I calculated the density and band gap of 13 crystals that contain aluminium with r2SCAN in VASP 6.6.1, and the table below lists the results.

| crystal | density (g/cm³) | band gap (eV) |
|---|---|---|
| HfAlCo2 (P4/mmm) | 9.9 | 0.00 |
| AlCoCu2 (P-3m1) | 7.2 | 0.00 |
| Al2In2Sb3As (R3m) | 4.9 | 0.00 |
| AlCu2Pt (Heusler) | 11.1 | 0.00 |
| Al3NiCuPt (P4mm) | 8.5 | 0.00 |
| Al3B2Sb3As2 (R3m) | 4.5 | 0.00 |
| Al3Ga4P3N4 (Cm) | 4.2 | 0.71 |
| YSc2AlN4 (Cccm) | 4.7 | 0.83 |
| Al3Sb2As (Cc) | 4.1 | 1.50 |
| AlIn3P4 (P-4m2) | 4.2 | 1.57 |
| GaAlAs2 (I-42d) | 4.5 | 1.79 |
| LaYAl2O6 (Pmma) | 6.0 | 4.49 |
| KAlSiO4 (P6_3) | 2.6 | 5.22 |

The density and the band gap tend to move in opposite directions in this table, although a few rows break the pattern. LaYAl2O6 and Al3Ga4P3N4 do not fit the trend: density 6.0 g/cm³ against 4.2 g/cm³, yet band gap 4.49 eV against 0.71 eV, so the band gap of LaYAl2O6 is larger. Averaged over the 3 crystals that contain copper, the density is 8.9 g/cm³. For the rest it is 5.0 g/cm³. AlCu2Pt has the highest density in the table (11.1 g/cm³), and KAlSiO4 has the lowest density (2.6 g/cm³).